Elastic constant C12, Debye temperature and elastic constant C11 of crystals of space group I-4 that contain selenium

The table gives calculated values of the elastic constant C12, Debye temperature and elastic constant C11 for 11 crystals of space group I-4 that contain selenium. The calculations were done in the unnamed plane-wave code with r2SCAN.

| crystal | C12 (GPa) | elastic Debye temperature (K) | C11 (GPa) |
|---|---|---|---|
| ZnIn2Se4 | 29 | 209.96 | 50 |
| MgGa2Se4 | 24 | 245.08 | 55 |
| BeSeO4 | -12 | 416.80 | 76 |
| Ga2CuAgSe4 | 53 | 243.05 | 85 |
| GaInAg2Se4 | 48 | 185.96 | 69 |
| ZnAlInSe4 | 35 | 243.14 | 59 |
| ZnAl2Se4 | 31 | 289.79 | 66 |
| GaAg2BSe4 | 56 | 192.30 | 94 |
| ZnAlGaSe4 | 30 | 275.82 | 65 |
| ZnAg2SiSe4 | 51 | 200.45 | 77 |
| ZnCu2SiSe4 | 56 | 295.84 | 99 |

The elastic constant C11 and the elastic constant C12 seem to follow each other: in most cases, a crystal with a higher elastic constant C11 also has a higher elastic constant C12. An exception is BeSeO4: its elastic constant C11 is higher than that of ZnAlInSe4 (76 GPa against 59 GPa), yet its elastic constant C12 is lower (-12 GPa against 35 GPa). The 4 crystals that contain silver have a mean elastic constant C12 of 52 GPa, while the others have a mean elastic constant C12 of 28 GPa.